Electron affinity, minimum direct gap and ionisation energy across single layers

For 13 single layers, the table gives the electron affinity, minimum direct gap and ionisation energy as calculated with HSE03 in VASP 6.6.1. All crystal structures are relaxed beforehand with PBEsol.

| crystal | electron affinity (eV) | minimum direct gap (eV) | ionisation energy (eV) |
|---|---|---|---|
| Ga3As2N | 3.94 | 1.042 | 5.0 |
| GeSe | 3.20 | 1.188 | 4.4 |
| PbBi2Te4 | 4.30 | 1.502 | 5.6 |
| BiSbTeSe2 | 4.64 | 1.508 | 5.8 |
| WTe2 | 3.36 | 1.564 | 4.9 |
| ZrHfP2ICl | 4.30 | 1.674 | 5.9 |
| WSe2 | 3.37 | 2.011 | 5.4 |
| Ga3P2N | 3.15 | 2.061 | 5.2 |
| PtSe2 | 4.22 | 2.083 | 6.1 |
| MoS2 | 4.06 | 2.139 | 6.2 |
| WS2 | 3.68 | 2.289 | 6.0 |
| WO2 | 5.01 | 2.534 | 6.9 |
| PbCl2 | 4.02 | 4.477 | 7.8 |

The minimum direct gap ranges from 1.042 eV for Ga3As2N to 4.477 eV for PbCl2. In most cases, the crystal with the larger minimum direct gap also has the higher ionisation energy. Ga3P2N departs from this trend: its minimum direct gap is larger than that of BiSbTeSe2 (2.061 eV against 1.508 eV), yet its ionisation energy is lower (5.2 eV against 5.8 eV).